The table lists maximum atomic spin moment, change in volume per atom and gap between filled and empty levels for 8 manganese-doped crystals, calculated with r2SCAN in the unnamed code.

| crystal | crystal structure | defect | max. spin moment of an atom (μB) | change in volume (%) | gap between filled and empty levels (eV) |
|---|---|---|---|---|---|
| InS | Pnnm | Mn-doped, cell of 32 atoms | 4.106 | -2.429 | 0.43 |
| CaF2 | fluorite | Mn-doped, cell of 24 atoms | 4.584 | -1.910 | 5.00 |
| PbTe | rock salt | Mn-doped, cell of 32 atoms | 4.671 | -1.732 | 1.04 |
| InN | wurtzite | Mn-doped, cell of 36 atoms | 3.432 | -1.388 | 0.00 |
| CdTe | P3_121 | Mn-doped, cell of 24 atoms | 4.551 | -0.875 | 0.57 |
| CdSe | wurtzite | Mn-doped, cell of 36 atoms | 4.457 | -0.706 | 1.02 |
| MgSe | zinc blende | Mn-doped, cell of 54 atoms | 4.468 | -0.124 | 2.90 |
| Si3N4 | P6_3/m | Mn-doped, cell of 42 atoms | 2.415 | 1.045 | 0.45 |

- The maximum atomic spin moment is largest for Mn-doped PbTe, at 4.671 μB, and smallest for Mn-doped Si3N4, at 2.415 μB.
- The gap between filled and empty levels and the maximum atomic spin moment tend to rise together: a larger gap between filled and empty levels mostly comes with a larger maximum atomic spin moment.
- An exception: Mn-doped CaF2 has a larger gap between filled and empty levels than Mn-doped PbTe (5.00 eV against 1.04 eV), while its maximum atomic spin moment is smaller (4.584 μB against 4.671 μB).